Overview of work function and density of states near the Fermi level in films that contain lithium

The following 16 films that contain lithium were calculated with PBE in GPAW. The table gives their work function and density of states near the Fermi level.

```
crystal,crystal structure,film,work function (eV),DOS within 0.2 eV of the Fermi level (states/eV per atom)
LiPd3(111),Cu3Au type,6.7 Å,4.62,1.14
LiAuSn(10-10),P6_3/mmc,8.2 Å,4.53,0.31
Li2Ag3Au(10-10),–,"8 Å, Au at the surface",4.43,0.29
Li3Ga2(0001),R-3m,13.8 Å,4.23,0.42
LiGa2Ru(110),–,"11 Å, Ga at the surface",4.20,0.46
Li3Al2(0001),R-3m,9.4 Å,4.17,0.45
LiCu2P2(100),I4/mmm,5.8 Å,4.15,0.18
LiPt(11-20),WC type,4.1 Å,4.04,0.88
LiHfGa(11-20),P-6m2,11.0 Å,3.94,1.01
LiZrNbCu(010),Pmm2,10.9 Å,3.89,0.94
LiMg2Ag(110),Heusler,9.4 Å,3.87,0.44
Li6AlGa2In(11-20),–,"9 Å, Al at the surface",3.73,0.29
Li6Ga2InHg(11-20),–,"9 Å, Hg at the surface",3.66,0.38
Li3ZnSn(11-20),R3m,9.1 Å,3.59,0.26
Ca2Li(110),–,"7 Å, Ca at the surface",3.55,1.54
Ca2LiMg(110),Heusler,5.6 Å,2.85,1.16
```

The data give no clear connection between work function and density of states near the Fermi level. Of the crystals in the table, Ca2Li(110) has the highest density of states near the Fermi level, at 1.54 states/eV per atom, and LiCu2P2(100) has the lowest density of states near the Fermi level, at 0.18 states/eV per atom.